Density of states near the Fermi level, work function and mean nearest-neighbour distance of films that contain silicon

For 14 films that contain silicon, density of states near the Fermi level, work function and mean nearest-neighbour distance were calculated with r2SCAN, using the unnamed code.

```
crystal               crystal structure                     film  DOS within 0.2 eV of the Fermi level (states/eV per atom)  work function (eV)  mean nearest-neighbour distance (Å)
NiRuSi4(101)                     P4/mmm                    6.4 Å                                                        0.4                 5.1                                2.303
CoNi2Si6(100)                    I4/mmm                    7.6 Å                                                        0.2                 5.0                                2.298
CoNi2PdSi6Ge2(11-20)                  –   8 Å, Pd at the surface                                                        0.2                 4.7                                2.343
Pd5PtSi3(010)                      Amm2                    5.6 Å                                                        0.3                 4.7                                2.377
NiPdSiGe(001)                      P2_1                    5.6 Å                                                        0.4                 4.7                                2.356
HfCo2Si2(100)                    I4/mmm                    7.4 Å                                                        0.8                 4.6                                2.317
TaW2Si6(100)                       C2/m                   15.8 Å                                                        0.4                 4.4                                2.575
Ti5Al2Si3(010)                        –   9 Å, Al at the surface                                                        0.7                 4.3                                2.495
TiVSi2Ge2(110)                     F222                   10.3 Å                                                        0.6                 4.2                                2.501
TiSi(010)                          Pnma                    9.1 Å                                                        0.5                 3.9                                2.450
ZrSi(001)                          Pnma                   10.6 Å                                                        0.6                 3.9                                2.575
Zr2Ni5Pd5Si5Ge3(100)                  –   8 Å, Zr at the surface                                                        0.3                 3.9                                2.375
ZrTi2Ta3Si6(100)                      –  10 Å, Zr at the surface                                                        0.5                 3.8                                2.583
BaSi2(10-11)                     P6/mmm                   14.5 Å                                                        0.4                 3.1                                2.705
```

NiRuSi4(101) has the largest work function in the table, 5.1 eV, and BaSi2(10-11) the smallest, 3.1 eV. Where the mean nearest-neighbour distance is larger, the work function is usually smaller. An exception: TaW2Si6(100) has a larger mean nearest-neighbour distance than Zr2Ni5Pd5Si5Ge3(100) (2.575 Å against 2.375 Å), while its work function is larger (4.4 eV against 3.9 eV). Pd5PtSi3(010) and HfCo2Si2(100) likewise go against the tendency. The mean nearest-neighbour distance of Pd5PtSi3(010) is larger (2.377 Å against 2.317 Å), and still its work function is larger (4.7 eV against 4.6 eV). Among the 3 crystals that contain cobalt, the mean work function is 4.8 eV. Among the others it is 4.2 eV.